Values of energy above the bulk and density of states near the Fermi level for 9 sheets that contain selenium are given below. They were calculated with the unnamed code at the r2SCAN+rVV10 level.

```json
[
  {"crystal": "Hf3SnSe8", "form": "2 layers", "energy above the bulk (J/m²)": 0.296, "DOS within 0.2 eV of the Fermi level (states/eV per atom)": 0.1},
  {"crystal": "ScNb2InSe4S4", "form": "single layer", "energy above the bulk (J/m²)": 0.315, "DOS within 0.2 eV of the Fermi level (states/eV per atom)": 0.1},
  {"crystal": "TaSn2SeS5", "form": "single layer", "energy above the bulk (J/m²)": 0.263, "DOS within 0.2 eV of the Fermi level (states/eV per atom)": 0.2},
  {"crystal": "TaFeSe4", "form": "single layer", "energy above the bulk (J/m²)": 0.344, "DOS within 0.2 eV of the Fermi level (states/eV per atom)": 0.2},
  {"crystal": "SnPbTeSe2", "form": "3 layers", "energy above the bulk (J/m²)": 0.388, "DOS within 0.2 eV of the Fermi level (states/eV per atom)": 0.3},
  {"crystal": "TaSnSe4", "form": "single layer", "energy above the bulk (J/m²)": 0.310, "DOS within 0.2 eV of the Fermi level (states/eV per atom)": 0.4},
  {"crystal": "Ti2TaSe6", "form": "2 layers", "energy above the bulk (J/m²)": 0.369, "DOS within 0.2 eV of the Fermi level (states/eV per atom)": 0.4},
  {"crystal": "TaMoSe4", "form": "2 layers", "energy above the bulk (J/m²)": 0.424, "DOS within 0.2 eV of the Fermi level (states/eV per atom)": 0.5},
  {"crystal": "TiNbSe", "form": "2 layers", "energy above the bulk (J/m²)": 0.532, "DOS within 0.2 eV of the Fermi level (states/eV per atom)": 0.6}
]
```

Of all crystals listed, TiNbSe has the highest energy above the bulk (0.532 J/m²) and TaSn2SeS5 the lowest (0.263 J/m²). Where the energy above the bulk is higher, the density of states near the Fermi level is mostly higher too. ScNb2InSe4S4 and TaSn2SeS5 go against this tendency. ScNb2InSe4S4 has the higher energy above the bulk of the two (0.315 J/m² against 0.263 J/m²). Yet its density of states near the Fermi level is lower: 0.1 states/eV per atom against 0.2 states/eV per atom. The same happens for TaFeSe4 and TaSnSe4. Of the two, TaFeSe4 has the higher energy above the bulk (0.344 J/m² vs. 0.310 J/m²). Its density of states near the Fermi level is still lower (0.2 states/eV per atom vs. 0.4 states/eV per atom). The energy above the bulk is 0.315 J/m² for ScNb2InSe4S4 and 0.310 J/m² for TaSnSe4, almost equal. The density of states near the Fermi level, however, is 0.1 states/eV per atom and 0.4 states/eV per atom. The 4 crystals that contain tin have a mean energy above the bulk of 0.314 J/m². The others have a mean of 0.397 J/m².